This file holds band gaps for 10 crystals that contain indium. The values come from r2SCAN calculations run in VASP. Structure relaxation was done with r2SCAN+rVV10 prior to the calculations listed here. Note on mean atomic mass: it is derived from the formula alone.

```
crystal,structure,band gap (eV),mean atomic mass (u)
GaIn2N3,Cmcm,0.616,56.90
In2GeTe4,R3m,0.000,116.10
InBPN,Pmm2,0.000,42.65
InGeBi3Se7,P3m1,0.823,113.93
InSbAsP,R3m,0.000,85.62
In3B3P2N4,P3m1,0.000,41.24
In2Ge2S5,P-3m1,0.546,59.47
InBN2,C2/m,0.467,38.41
InBN2,Pmm2,0.497,38.41
In4GeTe7,P-3m1,0.000,118.76
```

In2GeTe4 and InGeBi3Se7 have nearly the same mean atomic mass (116.10 u and 113.93 u). Their band gap differs clearly: 0.000 eV against 0.823 eV. The band gap does not follow the mean atomic mass in any clear way in these data. Mean band gap: 0.000 eV for the 3 crystals that contain phosphorus, 0.421 eV for the others.